The table gives calculated values for 7 films that contain oxygen. It shows the electron affinity and minimum direct gap. We used PBEsol in SIESTA for all of them. The structures used here come from an earlier relaxation with LDA.

```json
[
  {"crystal": "MgSiO3(001)", "crystal structure": "Pnma", "film": "9.5 Å", "electron affinity (eV)": 3.14, "minimum direct gap (eV)": 3.599},
  {"crystal": "LaYSc2O6(010)", "crystal structure": "Cm", "film": "5.1 Å", "electron affinity (eV)": 0.83, "minimum direct gap (eV)": 3.356},
  {"crystal": "NaNbO3(11-20)", "crystal structure": "R3c", "film": "5.4 Å", "electron affinity (eV)": 2.08, "minimum direct gap (eV)": 3.348},
  {"crystal": "ScInO3(0001)", "crystal structure": "R-3", "film": "14.2 Å", "electron affinity (eV)": 3.06, "minimum direct gap (eV)": 3.130},
  {"crystal": "Al2O3(001)", "crystal structure": "C2/m", "film": "10.9 Å", "electron affinity (eV)": 3.79, "minimum direct gap (eV)": 2.891},
  {"crystal": "TaNbO5(100)", "crystal structure": "Pmn2_1", "film": "5.7 Å", "electron affinity (eV)": 3.76, "minimum direct gap (eV)": 2.445},
  {"crystal": "TiO2(110)", "crystal structure": "P4_2/mnm", "film": "9.7 Å", "electron affinity (eV)": 5.86, "minimum direct gap (eV)": 1.423}
]
```

In most cases, a larger electron affinity goes with a smaller minimum direct gap. There may be exceptions. The trend does not hold for MgSiO3(001) and NaNbO3(11-20). MgSiO3(001) has an electron affinity of 3.14 eV and NaNbO3(11-20) one of 2.08 eV. Still, the minimum direct gap of MgSiO3(001) is larger: 3.599 eV against 3.348 eV.